## Minimum optical phonon frequency and mean nearest-neighbour distance for a set of crystals of three elements

For 12 crystals of three elements, the table gives minimum optical phonon frequency and mean nearest-neighbour distance. The values come from PBEsol calculations run in VASP 6.6.1.

```
crystal	min. optical phonon at Γ (cm⁻¹)	mean nearest-neighbour distance (Å)
B3BiO6 (C2)	126	1.45
SbAsO4 (I4_1/a)	-42	1.83
SiSn2O4 (spinel)	-116	1.90
LiTaO3 (Cmcm)	66	1.90
NbFeO4 (Cmmm)	69	1.98
Li2HfF6 (P-31m)	157	2.00
MgSi2B2 (Pnnm)	124	2.09
MgCuP (P4/nmm)	123	2.47
FeNi2Pd (I4/mmm)	166	2.55
Ta6GeSn (Pm-3)	-47	2.65
LuAlIn2 (P4/mmm)	94	3.11
NaMg4Sc (F-43m)	82	3.13
```

At the top of the range in minimum optical phonon frequency stands FeNi2Pd with 166 cm⁻¹. At the bottom stands SiSn2O4 with −116 cm⁻¹. Across these crystals, knowing the minimum optical phonon frequency says little about the mean nearest-neighbour distance. For the 5 entries that contain oxygen, the mean minimum optical phonon frequency comes to 21 cm⁻¹, while the rest come to 100 cm⁻¹.

In the table, phonon frequencies below zero are imaginary frequencies written as negative numbers. Where they appear, the structure is not stable as given.